Calculated elastic constant C13, formation energy, Young's modulus and elastic constant C11 for crystals of space group P-3m1

Computed values of the elastic constant C13, formation energy, Young's modulus and elastic constant C11 are given for 14 crystals of space group P-3m1. We used SevenNet-l3i5 within SevenNet.

| crystal | C13 (GPa) | formation energy (eV/atom) | Young's modulus (GPa) | C11 (GPa) |
|---|---|---|---|---|
| Cr3NiAs4 | 81.0 | −0.2336 | 116 | 161.4 |
| Al2Mo4CN | 154.6 | −0.2585 | 155 | 219.3 |
| Al3Ni2Ru | 136.3 | −0.7139 | 135 | 255.6 |
| Hf2VC3 | 151.8 | −0.7712 | 412 | 475.6 |
| Nb4BPS2 | 124.2 | −0.8547 | 164 | 202.2 |
| GaInCu2O4 | 106.0 | −1.1964 | 118 | 176.2 |
| Rb2ZnPtCl6 | 8.1 | −1.2661 | 13 | 26.3 |
| KTlCl2 | 12.2 | −1.5168 | 19 | 22.7 |
| Mg3SO2 | 61.3 | −2.0461 | 145 | 208.4 |
| SrCd2F6 | 71.1 | −2.8055 | 72 | 114.4 |
| Sr3MgNb2O9 | 82.7 | −2.8623 | 167 | 226.2 |
| Hf2NbO6 | 217.6 | −3.0396 | 257 | 379.0 |
| LaLuAl2O6 | 146.2 | −3.1808 | 169 | 202.2 |
| Lu2YF9 | 25.8 | −4.1543 | 115 | 163.6 |

In most cases, the crystals with a higher Young's modulus also have a higher elastic constant C11. Compare LaLuAl2O6 with Al3Ni2Ru. The Young's modulus is higher for LaLuAl2O6 (169 GPa against 135 GPa). The elastic constant C11 is lower for LaLuAl2O6 (202.2 GPa against 255.6 GPa). At 412 GPa, Hf2VC3 shows the highest Young's modulus of the set. Rb2ZnPtCl6 shows the lowest, with 13 GPa.